### Crystals that contain titanium: calculated electron mean free path at 300 K and maximum zone-centre phonon frequency without LO shift

The table below lists the calculated electron mean free path at 300 K and maximum zone-centre phonon frequency without LO shift of 12 crystals that contain titanium. All values were obtained with r2SCAN in the unnamed plane-wave code.

| crystal | structure | electron mean free path at 300 K (nm) | max. phonon at Γ, no LO shift (cm⁻¹) |
|---|---|---|---|
| Ti3GeC2 | P6_3/mmc | 10 | 675.93 |
| TiVCN | P3m1 | 9 | 745.06 |
| TiNi3 | Cu3Au type | 38 | 279.00 |
| ZrTiN2 | P4/mmm | 3 | 570.64 |
| Ti2InC | P6_3/mmc | 18 | 631.74 |
| TiTaRuW | F-43m | 13 | 290.91 |
| Ti2AlC | P6_3/mmc | 16 | 650.28 |
| HfTiC2 | R-3m | 20 | 716.25 |
| TiRh3 | Cu3Au type | 7 | 220.95 |
| TiN | rock salt | 4 | 522.87 |
| TiMo3 | Immm | 11 | 301.93 |
| TiAlAg2 | P4mm | 8 | 307.58 |

The electron mean free path at 300 K does not follow the maximum zone-centre phonon frequency without LO shift in any evident way across this set. Of the entries, 5 crystals contain carbon, and their mean maximum zone-centre phonon frequency without LO shift is 683.85 cm⁻¹, whereas the remaining crystals average 356.27 cm⁻¹. The maximum zone-centre phonon frequency without LO shift ranges from 220.95 cm⁻¹ for TiRh3 up to 745.06 cm⁻¹ for TiVCN.